Results for point defects in crystals that contain arsenic: defect formation energy, maximum shift of a host atom and outward shift of the neighbours

Calculations were carried out with VASP at the PBEsol level for 8 point defects in crystals that contain arsenic. The defect formation energy, maximum shift of a host atom and outward shift of the neighbours obtained are listed below.

```
crystal      crystal structure                                                      defect  defect formation energy (eV)  max. shift of a host atom (Å)  mean outward shift of neighbours (Å)
Cu6AsP                  P4/mmm         Cu vacancy (next to 8 Cu and 4 P), cell of 31 atoms                          0.37                          0.100                                  -0.1
Mg10InAs                  Amm2                  Mg vacancy (site 3 of 7), cell of 35 atoms                          0.51                          0.191                                   0.0
AlInAsP                     Cm  In-on-Al antisite (next to 1 As and 3 P), cell of 36 atoms                          0.60                          0.144                                   0.1
BaPd2AsP                P4/mmm                                 P vacancy, cell of 29 atoms                          1.68                          0.177                                   0.0
Ca2Mg4Bi3As               P3m1                  Mg vacancy (site 1 of 4), cell of 29 atoms                          1.83                          0.277                                  -0.1
Mg3As2                P4_2/nmc                  Mg vacancy (site 3 of 3), cell of 39 atoms                          3.31                          0.234                                   0.0
Mg2AsI                    P3m1                                 I vacancy, cell of 35 atoms                          3.35                          0.218                                   0.0
Al4GaAs5                   I-4        As vacancy (next to 3 Al and 1 Ga), cell of 29 atoms                          3.79                          0.439                                  -0.3
```

- The extremes of the maximum shift of a host atom are given by the As vacancy in Al4GaAs5 with 0.439 Å at the upper end and by the Cu vacancy in Cu6AsP with 0.100 Å at the lower end.
- The maximum shift of a host atom and the defect formation energy are found to rise together in most cases.
- Not every pair fits. For the Mg vacancy in Ca2Mg4Bi3As the maximum shift of a host atom is 0.277 Å and the defect formation energy is 1.83 eV. For the I vacancy in Mg2AsI they are 0.218 Å and 3.35 eV. The defect formation energy of the Mg vacancy in Ca2Mg4Bi3As is lower, although its maximum shift of a host atom is larger.

Neutral defects are considered, with energies referred to exchange of atoms with the pure elements.